### Bulk modulus, Young's modulus and mean nearest-neighbour distance: values for crystals that contain niobium

Calculations with PET-MAD-S 1.6 in UPET 0.3.1 supplied the bulk modulus, Young's modulus and mean nearest-neighbour distance shown below for 19 crystals that contain niobium.

```
crystal     structure  bulk modulus (GPa)  Young's modulus (GPa)  mean nearest-neighbour distance (Å)
Ba4ScNbSe8       C2/m                  47                   62.3                               2.7679
Ta2NbWS8          P-1                  79                  158.0                               2.4141
LaNbSi2        Pmn2_1                 103                  162.1                               2.6399
NbAl10W          P312                 111                  166.4                               2.7539
TaNb           P4/mmm                 119                   60.7                               2.8686
Nb12Bi3Sb        Fm-3                 143                  199.9                               2.7312
Nb6AlAu          Pm-3                 145                  132.0                               2.6565
TiNbSi4          F222                 147                  293.8                               2.5391
Ta3NbP4            C2                 168                  248.3                               2.5292
TaNb3P4            C2                 170                  246.2                               2.5373
TaNbW2Si8         P-1                 173                  359.0                               2.6265
NbW3             Cmmm                 199                  256.7                               2.7422
TaNbN              P1                 230                  260.2                               2.1529
TaNb2V3N6        P31m                 232                  122.7                               1.9163
TaNbC2           Imma                 233                  334.5                               2.2289
Hf2NbMo2C5     I4/mmm                 256                  344.5                               2.2098
TaNb2W3C5          Cm                 273                  353.5                               2.1664
Nb3WC4          Pm-3m                 277                  356.2                               2.2299
NbW3C2N2         Pmm2                 299                  456.1                               2.1825
```

There is a general tendency for the Young's modulus to be higher in crystals with a higher bulk modulus. The tendency does not hold for TaNb2V3N6 and TiNbSi4. With a bulk modulus of 232 GPa, TaNb2V3N6 exceeds TiNbSi4 (147 GPa), while its Young's modulus of 122.7 GPa is lower than the 293.8 GPa of TiNbSi4. Among the entries, 5 crystals contain carbon. Their mean Young's modulus is 369.0 GPa, while that of the others is 194.9 GPa.